For 10 crystals of the Cu3Au type that contain titanium, we compute the volume per atom, linear thermal expansion coefficient at 300 K, Grüneisen parameter and entropy at 298 K with PBEsol, using VASP, and collect the results in the table below.

```
crystal  volume per atom (Å³)  linear thermal expansion at 300 K (×10⁻⁶/K)  Grüneisen parameter at 300 K  entropy at 298 K (J/(K·mol of atoms))
TiRh3                  13.705                                            8                         2.211                                     31
TiIr3                  14.095                                            7                         2.271                                     33
TiZn3                  14.338                                           14                         1.734                                     33
TiPd3                  14.444                                           10                         2.295                                     33
TiAl3                  15.396                                           12                         1.622                                     23
Ti3Al                  16.006                                            9                         1.391                                     27
HfTi3                  17.814                                            8                         1.207                                     38
ZrTi3                  17.988                                            8                         1.198                                     37
Hf3Ti                  20.260                                            8                         1.264                                     45
Zr3Ti                  20.868                                            8                         1.137                                     42
```

Crystals with a larger Grüneisen parameter tend to have a smaller volume per atom. Compared with TiRh3, TiPd3 goes against the trend. It has a larger Grüneisen parameter, 2.295 instead of 2.211, and still its volume per atom of 14.444 Å³ is larger than the 13.705 Å³ of TiRh3.